### Calculated band gap, maximum zone-centre phonon frequency without LO shift and minimum optical phonon frequency of crystals of space group R32

Calculations with PBEsol in Quantum ESPRESSO yielded the band gap, maximum zone-centre phonon frequency without LO shift and minimum optical phonon frequency of 11 crystals of space group R32, which are listed below.

| crystal | band gap (eV) | max. phonon at Γ, no LO shift (cm⁻¹) | min. optical phonon at Γ (cm⁻¹) |
|---|---|---|---|
| SrTiAl2O6 | 1.97 | 820.6 | −327 |
| LaYAl2S6 | 1.33 | 393.2 | −107 |
| KMg2BO3F2 | 4.40 | 1275.2 | −45 |
| KZn2BO3F2 | 3.42 | 1270.3 | 20 |
| KBe2BO3F2 | 6.22 | 1301.3 | 76 |
| Al2Ru3Mo3 | 0.00 | 343.9 | 99 |
| AlGaS3 | 1.34 | 397.4 | 100 |
| Al2W3Mo3 | 0.00 | 354.9 | 134 |
| TaW2N3 | 0.00 | 562.0 | 145 |
| MgSiO3 | 5.12 | 821.1 | 218 |
| TaV2N3 | 0.00 | 683.6 | 298 |

The maximum zone-centre phonon frequency without LO shift of SrTiAl2O6 (820.6 cm⁻¹) is close to that of MgSiO3 (821.1 cm⁻¹), whereas the band gap is clearly different, 1.97 eV against 5.12 eV. The data suggest that the band gap is generally larger in crystals whose maximum zone-centre phonon frequency without LO shift is higher. An exception is TaV2N3: its maximum zone-centre phonon frequency without LO shift (683.6 cm⁻¹) is higher than that of LaYAl2S6 (393.2 cm⁻¹), yet its band gap (0.00 eV) is smaller than that of LaYAl2S6 (1.33 eV). The 5 crystals that contain oxygen have a mean band gap of 4.23 eV, compared with 0.45 eV for the remainder. Negative entries in the table of phonon frequencies are to be read as imaginary frequencies, and their presence shows that the structure in question is not stable as given.